## Change in volume per atom and distance to the site's neighbours of point defects in crystals that contain tellurium, calculated values

The table lists 7 point defects in crystals that contain tellurium. For each, the change in volume per atom and distance to the site's neighbours come from PET-OMat-S calculations run in UPET.

```json
[
  {"crystal": "LaTeF", "crystal structure": "P4/nmm", "defect": "Sb-doped, cell of 24 atoms", "change in volume (%)": -0.25, "mean distance to neighbours (Å)": 3.505},
  {"crystal": "EuTe", "crystal structure": "I4/mmm", "defect": "25% Yb, −2% biaxial strain in the (001) plane", "change in volume (%)": -2.88, "mean distance to neighbours (Å)": 3.155},
  {"crystal": "Hg3Te2S", "crystal structure": "P3m1", "defect": "Cd-doped, cell of 24 atoms", "change in volume (%)": -0.14, "mean distance to neighbours (Å)": 2.838},
  {"crystal": "Cd4Te3Se", "crystal structure": "R3m", "defect": "25% V", "change in volume (%)": -3.97, "mean distance to neighbours (Å)": 2.731},
  {"crystal": "K2MnTe2", "crystal structure": "Ibam", "defect": "12.5% Sb", "change in volume (%)": -0.10, "mean distance to neighbours (Å)": 2.677},
  {"crystal": "PtTeSe", "crystal structure": "P-3m1", "defect": "Rh-doped, cell of 24 atoms", "change in volume (%)": -0.55, "mean distance to neighbours (Å)": 2.646},
  {"crystal": "Cd2HgTe2Se", "crystal structure": "P3m1", "defect": "12.5% As", "change in volume (%)": -1.99, "mean distance to neighbours (Å)": 2.603}
]
```

The distance to the site's neighbours ranges from 2.603 Å for Cd2HgTe2Se with 12.5% As to 3.505 Å for Sb-doped LaTeF. For this set, the distance to the site's neighbours and the change in volume per atom appear unrelated. Of the crystals, 3 contain selenium. Their mean distance to the site's neighbours is 2.660 Å, that of the others 3.044 Å.